We calculated the densities of states near the Fermi level of 15 crystals that contain aluminium using LAK as implemented in VASP 6.6.1, and the results are collected in the following table. All calculations were carried out on structures that had been relaxed beforehand using r2SCAN. The mean atomic mass requires no calculation, as it is fixed by the chemical formula.

| crystal | structure | mean atomic mass (u) | DOS within 0.2 eV of the Fermi level (states/eV per atom) |
|---|---|---|---|
| Al3W2 | I4/mmm | 89.73 | 0.413 |
| HfTaAlC | P-6m2 | 99.61 | 0.315 |
| NbAlC | P4/nmm | 43.97 | 0.429 |
| Al9Ni | P-6m2 | 30.15 | 0.362 |
| Ta3Al5 | Pmmm | 84.72 | 0.423 |
| Al2Ga2SbN3 | Pm | 44.65 | 0.086 |
| Mn4AlInB4 | Cmmm | 40.48 | 0.372 |
| YAl2Si2 | P-3m1 | 39.81 | 0.304 |
| AlCu4 | I4/m | 56.23 | 0.283 |
| TiTaAlC | P-6m2 | 66.95 | 0.333 |
| Ti4AlCoN2 | P-6m2 | 38.17 | 0.747 |
| TaAlCu | Imma | 90.49 | 0.476 |
| AlGa3Bi2As2 | Cmm2 | 100.49 | 0.011 |
| ScAl2InAs4 | P4/mmm | 64.18 | 0.271 |
| TiAlBi2O6 | P4/mmm | 58.88 | 0.371 |

In this set of crystals, knowing the density of states near the Fermi level gives little indication of the mean atomic mass.